# Calculated Debye temperature, elastic constant C11, Grüneisen parameter and entropy at 298 K of crystals that contain phosphorus

Calculated Debye temperature, elastic constant C11, Grüneisen parameter and entropy at 298 K for 12 crystals that contain phosphorus are given in the table. The calculations used PET-OMAD-S as implemented in UPET.

| crystal | structure | elastic Debye temperature (K) | C11 (GPa) | Grüneisen parameter at 300 K | entropy at 298 K (J/(K·mol of atoms)) |
|---|---|---|---|---|---|
| BaRh2P2 | I4/mmm | 328.6 | 169 | 1.08 | 31 |
| Al3InP4 | R3m | 417.6 | 135 | 0.49 | 24 |
| Al2AsP | I-42d | 423.9 | 110 | 0.43 | 25 |
| YPO4 | I4_1/amd | 569.3 | 262 | 0.83 | 16 |
| CaRh2P2 | I4/mmm | 450.4 | 225 | 1.95 | 27 |
| GaBP2 | R3m | 547.8 | 190 | 0.76 | 19 |
| WP | I4_1md | 384.8 | 367 | 1.60 | 25 |
| GaBP2 | P-4m2 | 570.0 | 218 | 0.77 | 19 |
| YRu2P2 | I4/mmm | 485.6 | 301 | 1.93 | 27 |
| K3Cu3P2 | R-3m | 223.1 | 46 | 1.77 | 39 |
| Al3SbP2 | P3m1 | 374.7 | 114 | 0.44 | 26 |
| In3AsP2 | P3m1 | 265.9 | 107 | 0.58 | 35 |

K3Cu3P2 shows the lowest Debye temperature (223.1 K), and GaBP2 (P-4m2) the highest (570.0 K). Crystals with a higher entropy at 298 K tend to have a lower Debye temperature, although the trend is not strict. One departure from the trend: CaRh2P2 has a higher entropy at 298 K than WP (27 J/(K·mol of atoms) versus 25 J/(K·mol of atoms)), while its Debye temperature is higher (450.4 K versus 384.8 K).